Computed band gap and effective electron mass of crystals that contain zinc

The following table covers 10 crystals that contain zinc and gives their band gap and effective electron mass as calculated with GLLB-SC in GPAW 26.7.0. Before these runs, LDA relaxes each crystal structure. We take the mean atomic mass from the formula. It is not a calculation result.

| crystal | structure | band gap (eV) | electron mass (mₑ) | mean atomic mass (u) |
|---|---|---|---|---|
| Zn4Si3GeN8 | P1 | 5.0 | 0.311 | 33 |
| Zn4SeS3 | P3m1 | 3.1 | 0.193 | 55 |
| MgZnSe2 | P6_3mc | 3.1 | 0.168 | 62 |
| CdZnS2 | P-4m2 | 2.9 | 0.190 | 60 |
| Mg2Zn3CdSe6 | P31m | 2.8 | 0.159 | 69 |
| MgZn3Cd2Se6 | P31m | 2.3 | 0.142 | 77 |
| Zn5CdHg2S8 | Pm | 2.2 | 0.181 | 69 |
| Zn5CdTeSe3S2 | Cm | 1.6 | 0.150 | 72 |
| ZnHgS2 | P3m1 | 1.1 | 0.123 | 83 |
| Zn3TeS2 | P3m1 | 1.0 | 0.178 | 65 |

In general, where the mean atomic mass is higher, the effective electron mass is smaller. One exception is Zn5CdHg2S8 compared with MgZnSe2. Its mean atomic mass is higher (69 u against 62 u), while its effective electron mass is larger (0.181 mₑ against 0.168 mₑ). Zn4Si3GeN8 has the largest effective electron mass in the table, at 0.311 mₑ, and ZnHgS2 the smallest, at 0.123 mₑ.